# Calculated maximum atomic spin moment and gap between filled and empty levels of point defects in crystals that contain phosphorus

The table below contains 10 point defects in crystals that contain phosphorus, together with their maximum atomic spin moment and gap between filled and empty levels as calculated in GPAW with PBEsol. The structures entering these calculations were taken from an earlier relaxation with r2SCAN.

\begin{tabular}{lrrrr}
\hline
crystal & crystal structure & defect & max. spin moment of an atom (μB) & gap between filled and empty levels (eV) \\
\hline
GaP & zinc blende & V-doped, cell of 54 atoms & 1.65 & 0.505 \\
MoPO5 & P4/n & 5\% N & 0.76 & 0.198 \\
Al2BP3 & P3m1 & B vacancy, cell of 23 atoms & 0.17 & 0.070 \\
CuPN2 & I-42d & Pt-doped, cell of 32 atoms & 0.49 & 0.058 \\
Al3GaP4 & Cm & Ga-on-P antisite (site 2 of 4), cell of 32 atoms & 0.25 & 0.022 \\
Al3As2P & I-4m2 & Al-on-As antisite, cell of 30 atoms & 0.19 & 0.000 \\
ZnGeP2 & I-42d & Zn vacancy, cell of 39 atoms & 0.00 & 0.000 \\
Cu3PSe4 & I-42m & Mo-doped, cell of 40 atoms & 0.60 & 0.000 \\
Al4As3P & P-43m & Pb-doped, cell of 32 atoms & 0.09 & 0.000 \\
GaIn5P6 & P3m1 & Ga-on-P antisite (site 1 of 6), cell of 36 atoms & 0.01 & 0.000 \\
\hline
\end{tabular}

In most cases, the crystals with a larger gap between filled and empty levels are also those with a larger maximum atomic spin moment. One exception concerns the B vacancy in Al2BP3 and Mo-doped Cu3PSe4. The gap between filled and empty levels is larger for the B vacancy in Al2BP3 (0.070 eV) than for Mo-doped Cu3PSe4 (0.000 eV), while the maximum atomic spin moment of the B vacancy in Al2BP3, at 0.17 μB, is smaller than that of Mo-doped Cu3PSe4, at 0.60 μB.